The distance to the site's neighbours, change in volume per atom and maximum gap near the Fermi level of point defects in crystals that contain sulfur

The table below lists the distance to the site's neighbours, change in volume per atom and maximum gap near the Fermi level of 9 point defects in crystals that contain sulfur, all of which were calculated with rVV10 in the unnamed plane-wave code.

```
crystal   crystal structure                      defect  mean distance to neighbours (Å)  change in volume (%)  max. gap near the Fermi level (eV)
WS2                P6_3/mmc  Zr-doped, cell of 24 atoms                            2.527                   2.2                                0.42
SiS2                 P2_1/c                    12.5% In                            2.505                   2.0                                2.41
GeS                  P2_1/m                    4.17% Pb                            2.848                   1.4                                0.72
WMoTe2S2                 Cm  Al-doped, cell of 36 atoms                            2.693                   0.5                                0.33
MoS2                    R3m                    3.12% As                            2.572                   0.0                                0.76
GaS                    R-3m                    7.14% Al                            2.362                   0.0                                1.09
As2S3                P2_1/c                    4.17% Br                            2.821                  −0.2                                1.08
Sb2S3                  Pnma  Mo-doped, cell of 40 atoms                            2.505                  −0.9                                0.34
SnS2              CdI2 type  Ca-doped, cell of 27 atoms                            2.770                  −1.1                                0.49
```

The distance to the site's neighbours ranges from 2.362 Å for GaS with 7.14% Al, which has the smallest distance to the site's neighbours, up to 2.848 Å for GeS with 4.17% Pb, which has the largest distance to the site's neighbours. There is no clear link between the distance to the site's neighbours and the maximum gap near the Fermi level in the data collected here.